The maximum zone-centre phonon frequency without LO shift, minimum optical phonon frequency and mean nearest-neighbour distance of 13 crystals that contain indium are collected here. Each value is the result of a calculation with PBE in the unnamed plane-wave code.

```json
[
  {"crystal": "In3B2N5", "structure": "R3m", "max. phonon at Γ, no LO shift (cm⁻¹)": 1232, "min. optical phonon at Γ (cm⁻¹)": -199.11, "mean nearest-neighbour distance (Å)": 1.81},
  {"crystal": "V3InN4", "structure": "Pm-3m", "max. phonon at Γ, no LO shift (cm⁻¹)": 643, "min. optical phonon at Γ (cm⁻¹)": -142.66, "mean nearest-neighbour distance (Å)": 2.16},
  {"crystal": "InSn", "structure": "Cmme", "max. phonon at Γ, no LO shift (cm⁻¹)": 83, "min. optical phonon at Γ (cm⁻¹)": 16.37, "mean nearest-neighbour distance (Å)": 3.25},
  {"crystal": "In5BiSb4", "structure": "I-4m2", "max. phonon at Γ, no LO shift (cm⁻¹)": 168, "min. optical phonon at Γ (cm⁻¹)": 26.06, "mean nearest-neighbour distance (Å)": 2.89},
  {"crystal": "GaInHgTe4", "structure": "I-4", "max. phonon at Γ, no LO shift (cm⁻¹)": 192, "min. optical phonon at Γ (cm⁻¹)": 38.49, "mean nearest-neighbour distance (Å)": 2.73},
  {"crystal": "Ga3InAs4", "structure": "Amm2", "max. phonon at Γ, no LO shift (cm⁻¹)": 240, "min. optical phonon at Γ (cm⁻¹)": 46.12, "mean nearest-neighbour distance (Å)": 2.51},
  {"crystal": "InCu2Ag", "structure": "P4/mmm", "max. phonon at Γ, no LO shift (cm⁻¹)": 176, "min. optical phonon at Γ (cm⁻¹)": 51.17, "mean nearest-neighbour distance (Å)": 2.78},
  {"crystal": "InSn", "structure": "NiAs type", "max. phonon at Γ, no LO shift (cm⁻¹)": 116, "min. optical phonon at Γ (cm⁻¹)": 65.73, "mean nearest-neighbour distance (Å)": 3.11},
  {"crystal": "Al2In2CoAu", "structure": "R-3m", "max. phonon at Γ, no LO shift (cm⁻¹)": 337, "min. optical phonon at Γ (cm⁻¹)": 70.38, "mean nearest-neighbour distance (Å)": 2.55},
  {"crystal": "InBP2", "structure": "P3m1", "max. phonon at Γ, no LO shift (cm⁻¹)": 691, "min. optical phonon at Γ (cm⁻¹)": 79.48, "mean nearest-neighbour distance (Å)": 2.14},
  {"crystal": "GaInO3", "structure": "P6_3/mmc", "max. phonon at Γ, no LO shift (cm⁻¹)": 626, "min. optical phonon at Γ (cm⁻¹)": 80.99, "mean nearest-neighbour distance (Å)": 2.02},
  {"crystal": "YIn2N3", "structure": "P-3m1", "max. phonon at Γ, no LO shift (cm⁻¹)": 546, "min. optical phonon at Γ (cm⁻¹)": 92.78, "mean nearest-neighbour distance (Å)": 2.39},
  {"crystal": "YAlInN3", "structure": "P3m1", "max. phonon at Γ, no LO shift (cm⁻¹)": 612, "min. optical phonon at Γ (cm⁻¹)": 100.54, "mean nearest-neighbour distance (Å)": 2.26}
]
```

As a rule here, the maximum zone-centre phonon frequency without LO shift is lower in crystals whose mean nearest-neighbour distance is larger. V3InN4 and GaInO3 go against this. Although V3InN4 has the larger mean nearest-neighbour distance of the two (2.16 Å and 2.02 Å), its maximum zone-centre phonon frequency without LO shift of 643 cm⁻¹ is higher than the 626 cm⁻¹ of GaInO3. The mean nearest-neighbour distance is largest for InSn (Cmme), at 3.25 Å, and smallest for In3B2N5, at 1.81 Å. A negative frequency in this table stands for an imaginary one. It means the structure is not stable in this form. Such calculations leave open whether every one of these crystals can be made. Some of them exist only on paper.